Calculated elastic constant C12, transverse speed of sound, volume per atom and density of crystals of two elements

Listed below are 9 crystals of two elements with their elastic constant C12, transverse speed of sound, volume per atom and density. All values were computed with r2SCAN using the unnamed plane-wave code.

| crystal | structure | C12 (GPa) | transverse speed of sound (km/s) | volume per atom (Å³) | density (g/cm³) |
|---|---|---|---|---|---|
| SiSn | P-6m2 | 37 | 3.0 | 27.15 | 4.49 |
| ScBi | rock salt | 24 | 2.2 | 27.14 | 7.77 |
| LuAg | CsCl type | 63 | 1.8 | 22.13 | 10.61 |
| La2O3 | P-4m2 | 76 | 2.6 | 18.70 | 5.79 |
| AuRu | WC type | 217 | 1.9 | 15.48 | 15.98 |
| PaN | rock salt | 132 | 2.7 | 15.13 | 13.45 |
| NbZn3 | Cu3Au type | 97 | 3.2 | 14.84 | 8.09 |
| TiRu | CsCl type | 116 | 3.7 | 14.42 | 8.58 |
| V2W | cubic Laves | 177 | 3.0 | 14.06 | 11.25 |

The elastic constant C12 ranges from 24 GPa for ScBi to 217 GPa for AuRu. A higher density generally goes with a higher elastic constant C12. Compare LuAg and NbZn3. The density is higher for LuAg (10.61 g/cm³) than for NbZn3 (8.09 g/cm³), while the elastic constant C12 is lower for LuAg (63 GPa) than for NbZn3 (97 GPa).